Using PBE in VASP 6.6.1, the formation energy, mean nearest-neighbour distance and density were calculated for 11 crystals of space group R3m that contain antimony, and the results are tabulated below. The mean atomic mass column follows directly from each formula and was not calculated.

```
crystal         formation energy (eV/atom)  mean atomic mass (u)  mean nearest-neighbour distance (Å)  density (g/cm³)
Ga3InSb2N2                            0.21                 74.44                               2.2789              5.8
Ga6BSb4As3                           -0.09                 81.50                               2.4756              5.3
Al3In2Sb4P                           -0.15                 82.86                               2.6425              4.5
Al3GaIn4Sb4As4                       -0.22                 87.29                               2.5853              4.9
Ga7Sb5As2                            -0.19                 89.05                               2.6016              5.2
AlGa4Sb5                             -0.16                 91.47                               2.6911              5.1
Ga6BSb7                              -0.01                 91.53                               2.5997              5.4
AlGa6Sb7                             -0.16                 92.69                               2.6911              5.1
Ga6InSb7                             -0.15                 98.96                               2.7015              5.3
AlIn3Sb4                             -0.12                107.31                               2.8017              5.1
AlIn4Sb5                             -0.12                109.51                               2.8151              5.2
```

The mean atomic mass and the mean nearest-neighbour distance broadly move together: crystals with a higher mean atomic mass generally have a larger mean nearest-neighbour distance. Ga6BSb7 and Al3In2Sb4P run against this: Ga6BSb7 has the higher mean atomic mass (91.53 u against 82.86 u), yet its mean nearest-neighbour distance is smaller, 2.5997 Å against 2.6425 Å. The largest mean nearest-neighbour distance belongs to AlIn4Sb5 and the smallest mean nearest-neighbour distance to Ga3InSb2N2.